Density, Poisson's ratio and longitudinal speed of sound across crystals of 5 elements

Calculated density, Poisson's ratio and longitudinal speed of sound for 13 crystals of 5 elements follow. Method: PET-MAD-S 1.6, program: UPET 0.3.1.

```
crystal	structure	density (g/cm³)	Poisson's ratio	longitudinal speed of sound (km/s)
GeSnBi2Sb2Te8	C2/m	7.02	0.3515	3.0
AlGa2Cd3Bi3Te3	Cc	6.22	0.2938	3.2
Cd6Hg2Te6SeS	R3m	6.11	0.3528	3.1
Ga2In4Sb3As2P	C2	5.48	0.2756	4.0
ZnCd3Te2SeS	Cm	5.45	0.3387	3.6
AlGaInBSb4	Cm	5.35	0.2594	4.2
Zn3Be2Te3SeS	Pm	5.06	0.2786	4.3
Al2GaIn2Sb3As2	Pm	5.02	0.2789	4.2
Cs2AgBiI5Br	I4mm	5.02	0.3187	2.5
Al3Ga2InPN5	Cm	4.67	0.2674	7.6
Cu3AgGe4P4S4	R3m	4.47	0.3104	5.1
Zn3CuSiSn3P8	C2	4.34	0.2667	5.4
Mg4Ga2Ag2Se3S5	P1	3.76	0.3505	4.6
```

The table shows longitudinal speed of sound falling as density rises. Crystals with a higher density mostly have a lower longitudinal speed of sound. Ga2In4Sb3As2P and Cs2AgBiI5Br break the pattern. Density: 5.48 g/cm³ for Ga2In4Sb3As2P, 5.02 g/cm³ for Cs2AgBiI5Br. Longitudinal speed of sound: 4.0 km/s for Ga2In4Sb3As2P, 2.5 km/s for Cs2AgBiI5Br, so the longitudinal speed of sound of Ga2In4Sb3As2P is higher. GeSnBi2Sb2Te8 has the highest density, 7.02 g/cm³. Mg4Ga2Ag2Se3S5 has the lowest, 3.76 g/cm³.